Calculated band gap and effective electron mass of crystals that contain lead

For 8 crystals that contain lead, the band gap and effective electron mass were calculated with PBE in CP2K 2026.2. The results are given in the following table. The crystal structures used here had previously been relaxed with PBEsol. It should be kept in mind that the mean atomic mass follows from the composition and was not calculated.

```
crystal	structure	mean atomic mass (u)	band gap (eV)	electron mass (mₑ)
Cs2Sn2Pb2O7	P-3	79.20	2.95	0.972
BaHf2PbO6	Pmm2	79.75	3.64	0.860
Rb2Sn2Pb2O7	P-3	71.90	2.82	0.801
CdPbS2	Cm	95.93	1.20	0.662
Ba2PbAs2O8	P1	58.44	3.48	0.386
Cs4Sn3PbF12	Im-3m	66.15	1.65	0.345
PbZrO3	P4mm	69.28	2.14	0.314
Sn2PbO4	P4_2/mbc	72.66	0.30	0.239
```

The largest effective electron mass in the table belongs to Cs2Sn2Pb2O7 (0.972 mₑ). The smallest belongs to Sn2PbO4 (0.239 mₑ). In general, crystals with a larger band gap also have a larger effective electron mass, although the relation is not strict. One exception is Ba2PbAs2O8, compared with Rb2Sn2Pb2O7. Although the band gap of Ba2PbAs2O8 is larger (3.48 eV against 2.82 eV), its effective electron mass (0.386 mₑ) is smaller than that of Rb2Sn2Pb2O7 (0.801 mₑ).